Calculations with PET-OMat-S in UPET give the elastic constant C33, density and shear modulus of the 17 crystals that contain niobium listed in the table below.

| crystal | C33 (GPa) | density (g/cm³) | shear modulus (GPa) |
|---|---|---|---|
| Hf2Nb3N5 (P-6m2) | 675 | 10.27 | 180.4 |
| TiTa4NbC6 (P3m1) | 488 | 11.67 | 177.7 |
| Nb2W2CN (P4mm) | 553 | 12.32 | 140.1 |
| Hf4NbN5 (I4/mmm) | 500 | 12.61 | 128.7 |
| Nb2Ru9Mo (P4/mmm) | 362 | 11.25 | 122.5 |
| NbW4C5 (I4/mmm) | 605 | 13.77 | 116.3 |
| Nb3WMo2C3 (P3m1) | 418 | 9.50 | 115.5 |
| Ta3NbCo8 (R3m) | 385 | 12.13 | 115.1 |
| NbCrW2AsP (P4mm) | 327 | 11.32 | 111.8 |
| TiNb2N3 (I4/mmm) | 498 | 7.18 | 109.7 |
| HfNb2O6 (P4_2/mnm) | 346 | 6.80 | 96.0 |
| TaNb2VN4 (R3m) | 345 | 9.31 | 80.0 |
| ZrTa2Nb2N5 (R3m) | 318 | 10.54 | 74.3 |
| NbCuRhRu (P4mm) | 346 | 10.26 | 71.2 |
| ScNbMnCo (P4mm) | 248 | 7.00 | 59.7 |
| TaNbS8 (P422) | 143 | 4.72 | 51.7 |
| Nb3ZnNi (I4mm) | 230 | 8.29 | 44.8 |

The highest density in the table belongs to NbW4C5 (13.77 g/cm³), the lowest to TaNbS8 (4.72 g/cm³). Crystals with a higher density tend to have a higher shear modulus as well, though the rule is not without exceptions. NbW4C5 is an exception: its density is higher than that of Hf2Nb3N5 (13.77 g/cm³ against 10.27 g/cm³), yet its shear modulus is lower, 116.3 GPa against 180.4 GPa. The comparison of NbCuRhRu with TiNb2N3 likewise runs against the trend. The density of NbCuRhRu is higher (10.26 g/cm³ versus 7.18 g/cm³), but its shear modulus of 71.2 GPa is lower than the 109.7 GPa of TiNb2N3. The density of Hf2Nb3N5 (10.27 g/cm³) is close to that of NbCuRhRu (10.26 g/cm³). Their shear modulus, however, differs clearly, 180.4 GPa against 71.2 GPa.